You'll find 6 crystals of space group P6_3/mmc that contain carbon listed below together with their electron–phonon coupling constant, volume per atom and c-axis phonon-limited resistivity at 300 K, each calculated with PBEsol using the unnamed code.

```
crystal    electron–phonon coupling λ  volume per atom (Å³)  c-axis phonon-limited resistivity at 300 K (μΩ cm)
V2GaC                            0.27                11.589                                               32.36
Nb2GaC                           0.38                14.175                                               42.05
Ta2GaC                           0.39                13.979                                               43.01
TiTa2AlC2                        0.25                12.730                                               48.42
Nb2AlC                           0.36                14.317                                               56.46
Zr2GaC                           0.33                16.600                                              102.46
```

Broadly, the larger the volume per atom, the higher the c-axis phonon-limited resistivity at 300 K, though the rule is not strict. Take Nb2GaC and TiTa2AlC2, which do not fit: the volume per atom of Nb2GaC is larger (14.175 Å³, against 12.730 Å³ for TiTa2AlC2), whilst its c-axis phonon-limited resistivity at 300 K is lower (42.05 μΩ cm, against 48.42 μΩ cm).